Calculated density, lattice parameter a, formation energy and shear modulus of crystals of space group R32 that contain nitrogen

Calculations with MACE-MPA-0 in MACE give the density, lattice parameter a, formation energy and shear modulus of the 11 crystals of space group R32 that contain nitrogen collected in the table.

```
crystal,density (g/cm³),a (Å),formation energy (eV/atom),shear modulus (GPa)
Hf3CN,12.979,5.6057,-1.156,104
Ta2MoN3,13.029,5.0770,-0.844,143
Nb3CN2,7.883,5.1777,-0.735,123
TaMo2N3,11.178,4.9733,-0.592,166
Ta3C2N,14.069,5.2513,-0.501,98
Zr3Hf3C2N2,9.761,5.6375,-1.137,101
TaNb2N3,10.351,5.1421,-1.088,176
Zr3CN,6.610,5.6894,-1.107,95
Sc5BN6,3.501,6.0407,-1.521,52
Ta2NbN3,12.603,5.1504,-1.094,172
TaW2N3,16.099,4.9398,-0.527,165
```

There is a tendency for shear modulus and lattice parameter a to run in opposite directions: a higher shear modulus generally comes with a smaller lattice parameter a. Not every pair fits, however. For TaNb2N3 and TaW2N3 the shear modulus is 176 GPa and 165 GPa, and the lattice parameter a is 5.1421 Å and 4.9398 Å, so the higher shear modulus here goes with the larger lattice parameter a. Looking down the column for shear modulus, we find the highest value for TaNb2N3 (176 GPa) and the lowest for Sc5BN6 (52 GPa).